The electron affinity, band gap and ionisation energy of 8 films with (100) faces were computed at the PBEsol level with CP2K. The table below gives the results. Structure relaxation had been done earlier with PBE.

| crystal | crystal structure | film | electron affinity (eV) | band gap (eV) | ionisation energy (eV) |
|---|---|---|---|---|---|
| SrBr2(100) | Pnma | 5.8 Å | 2.79 | 4.43 | 7.22 |
| Mg2HF3(100) | – | 9 Å, H at the surface | 2.29 | 4.23 | 6.51 |
| ZrO2(100) | Pca2_1 | 8.0 Å | 3.64 | 3.63 | 7.27 |
| NaTaO3(100) | Cmcm | 3.6 Å | 3.52 | 3.01 | 6.52 |
| HfTiO4(100) | C2/m | 10.3 Å | 3.83 | 2.31 | 6.14 |
| GaAlN2(100) | Pca2_1 | 8.2 Å | 3.74 | 2.02 | 5.76 |
| PbSbClO2(100) | Cmcm | 11.4 Å | 4.57 | 1.72 | 6.29 |
| AlGa4As5(100) | I-4 | 13.6 Å | 3.57 | 0.80 | 4.37 |

The electron affinity mostly fell as the band gap rose across the table. HfTiO4(100) (band gap 2.31 eV, electron affinity 3.83 eV) and AlGa4As5(100) (band gap 0.80 eV, electron affinity 3.57 eV) did not fit: the crystal with the larger band gap had the larger electron affinity. For the 4 entries that contain oxygen, the mean electron affinity came to 3.89 eV. For the others it came to 3.10 eV.